We ran r2SCAN calculations in the unnamed plane-wave code for 9 crystals that contain ruthenium. The table shows the resulting degree of spin polarisation near the Fermi level, density of states near the Fermi level and maximum atomic spin moment. All calculations start from structures relaxed with PBEsol. The column for mean atomic mass comes from the formula alone.

| crystal | degree of spin polarisation (%) | DOS within 0.2 eV of the Fermi level (states/eV per atom) | mean atomic mass (u) | max. spin moment of an atom (μB) |
|---|---|---|---|---|
| CoCu2Ru (P3m1) | 16.66 | 0.65 | 72 | 1.9 |
| RuPbO3 (cubic perovskite) | 49.49 | 0.28 | 71 | 1.1 |
| Mn2CoRuGe2 (P-6m2) | 3.54 | 0.56 | 69 | 3.4 |
| TaRuO4 (Cmmm) | 79.56 | 0.40 | 58 | 0.6 |
| BaRuO3 (cubic perovskite) | 51.74 | 0.25 | 57 | 1.2 |
| Co3RuSi4 (R3) | 60.82 | 0.38 | 49 | 0.4 |
| SrRuO3 (cubic perovskite) | 66.77 | 0.23 | 47 | 1.1 |
| Sr2RuGeO6 (I4/m) | 99.87 | 0.30 | 44 | 1.1 |
| CaRuO3 (cubic perovskite) | 74.78 | 0.21 | 38 | 1.1 |

CoCu2Ru has the highest density of states near the Fermi level here (0.65 states/eV per atom). CaRuO3 has the lowest (0.21 states/eV per atom). Crystals with a higher mean atomic mass mostly have a higher density of states near the Fermi level as well. The tendency does not hold for RuPbO3 compared with TaRuO4. RuPbO3 has the higher mean atomic mass, 71 u against 58 u. Its density of states near the Fermi level of 0.28 states/eV per atom is still lower than the 0.40 states/eV per atom of TaRuO4.